### Crystals of space group C2/m and their band gap, density and mean nearest-neighbour distance

This table covers band gap, density and mean nearest-neighbour distance for 12 crystals of space group C2/m. The numbers come from calculations. They were run in VASP with optPBE-vdW.

```
crystal    band gap (eV)  density (g/cm³)  mean nearest-neighbour distance (Å)
LaAlAu2O4            1.4            8.401                               2.0224
CoGe                 0.0            8.064                               2.4032
Mg2TaN3              1.2            7.087                               2.1456
SnO2                 0.7            5.701                               2.0191
GeO2                 1.9            5.656                               1.9168
LaCO                 3.0            5.285                               2.0319
ZrSnO4               3.1            5.062                               2.0170
YAl2Cu3O6            1.9            4.987                               1.9195
Y2AlCu3O6            2.3            4.941                               1.9361
ZrO2                 4.4            4.492                               2.0197
ZnCd2C3N6            2.2            4.433                               1.5132
C11F7                2.1            1.985                               1.3461
```

The density and the band gap tend to move in opposite directions. A higher density usually comes with a smaller band gap. An exception is ZrSnO4 compared with C11F7. Its density is higher: 5.062 g/cm³ versus 1.985 g/cm³. Its band gap is larger: 3.1 eV versus 2.1 eV.

ZrO2 and ZnCd2C3N6 have nearly the same density: 4.492 g/cm³ and 4.433 g/cm³. Their band gap differs clearly: 4.4 eV and 2.2 eV. Among these crystals, ZrO2 has the largest band gap. CoGe has the smallest one.